The values in the table were not taken from experiment but calculated with PET-OMat-S in UPET 0.3.1: they gave the formation energy, density and mean nearest-neighbour distance of 10 crystals that contain bromine.

```
crystal              structure  formation energy (eV/atom)  density (g/cm³)  mean nearest-neighbour distance (Å)
Ca6As3BrCl2               P31m                       -1.66             2.74                               2.8523
Li2BrCl                 Pmc2_1                       -1.83             2.32                               2.4266
Bi3Sb4Br3                 C2/m                       -0.12             6.38                               2.9459
Cs2LiSbI4Br2                Pm                       -1.20             3.89                               2.9369
Cs2Sn2Br3Cl3              Pmmm                       -1.49             3.66                               3.0908
CsKBr2                    R-3m                       -1.88             3.14                               3.4718
KAgBr3                     R3c                       -0.99             4.13                               2.8589
RbGeBr3       cubic perovskite                       -1.20             3.80                               3.0206
Ag2BrCl                   P3m1                       -0.53             4.66                               2.6589
Ag2IBr                    C2/m                       -0.36             6.46                               2.8926
```

In this set, the formation energy ranged from -1.88 eV/atom for CsKBr2 to -0.12 eV/atom for Bi3Sb4Br3. When the crystals were compared by density and by formation energy, a higher density was mostly matched by a higher formation energy. This did not hold for CsKBr2 and Ca6As3BrCl2. Although the density was higher for CsKBr2 (3.14 g/cm³) than for Ca6As3BrCl2 (2.74 g/cm³), the formation energy of CsKBr2 (-1.88 eV/atom) was lower than that of Ca6As3BrCl2 (-1.66 eV/atom). We split the table into the 3 crystals that contain silver and the others. The mean formation energy was -0.63 eV/atom for the first group and -1.34 eV/atom for the second.